The density, entropy at 298 K and linear thermal expansion coefficient at 300 K given below for 10 crystals of three elements come from calculations with PBEsol in VASP.

| crystal | structure | density (g/cm³) | entropy at 298 K (J/(K·mol of atoms)) | linear thermal expansion at 300 K (×10⁻⁶/K) |
|---|---|---|---|---|
| Si4GeC3 | P-43m | 3.6 | 13.8 | 3.10 |
| Sc3HfB8 | P6/mmm | 5.6 | 11.7 | 5.33 |
| HfTi3H8 | I4/mmm | 6.2 | 10.2 | 5.61 |
| LuTiRu2 | Heusler | 11.1 | 33.1 | 8.43 |
| Al4Co3Ru | Im-3m | 6.8 | 21.9 | 8.57 |
| BaFe2P2 | I4/mmm | 6.0 | 25.9 | 8.77 |
| Ga3NiRu2 | P-3m1 | 10.1 | 31.4 | 10.32 |
| LuMg3Sc2 | P-3m1 | 4.0 | 35.0 | 14.11 |
| Sr2TeSe | P4/mmm | 4.8 | 44.0 | 15.96 |
| BaNaP | P-62m | 3.8 | 37.8 | 18.29 |

The linear thermal expansion coefficient at 300 K is largest for BaNaP (18.29 ×10⁻⁶/K) and smallest for Si4GeC3 (3.10 ×10⁻⁶/K). The linear thermal expansion coefficient at 300 K tends to follow the entropy at 298 K, being larger for most crystals whose entropy at 298 K is higher. A counterexample is Si4GeC3, whose entropy at 298 K (13.8 J/(K·mol of atoms)) is higher than that of HfTi3H8 (10.2 J/(K·mol of atoms)) but whose linear thermal expansion coefficient at 300 K (3.10 ×10⁻⁶/K) is smaller than the value for HfTi3H8 (5.61 ×10⁻⁶/K).